Calculated values: band gap, maximum zone-centre phonon frequency without LO shift and transverse speed of sound of crystals that contain indium

This table gives calculated band gap, maximum zone-centre phonon frequency without LO shift and transverse speed of sound for 10 crystals that contain indium. The calculations used r2SCAN and were run in VASP.

```
crystal       structure  band gap (eV)  max. phonon at Γ, no LO shift (cm⁻¹)  transverse speed of sound (km/s)
In2Pt      antifluorite            0.0                                   137                             1.704
In2Ru              Fddd            0.0                                   225                             2.332
Al2InBi3           P3m1            0.0                                   291                             1.835
Al2InSb3           Imm2            1.3                                   311                             2.471
AlIn4As5          I-4m2            0.5                                   347                             2.456
AlInSbP             R3m            0.5                                   415                             2.721
In3P2N             P3m1            0.0                                   503                             2.562
InF3               R-3c            5.1                                   593                             2.143
GaInCu2O4         P-3m1            0.8                                   742                             2.700
VInO4              Cmcm            3.5                                   949                             3.129
```

Across the table, the maximum zone-centre phonon frequency without LO shift is usually higher where the transverse speed of sound is higher. Against this tendency, the maximum zone-centre phonon frequency without LO shift of Al2InSb3 is lower than that of InF3, 311 cm⁻¹ as opposed to 593 cm⁻¹, even though Al2InSb3 has the higher transverse speed of sound of the two (2.471 km/s as opposed to 2.143 km/s).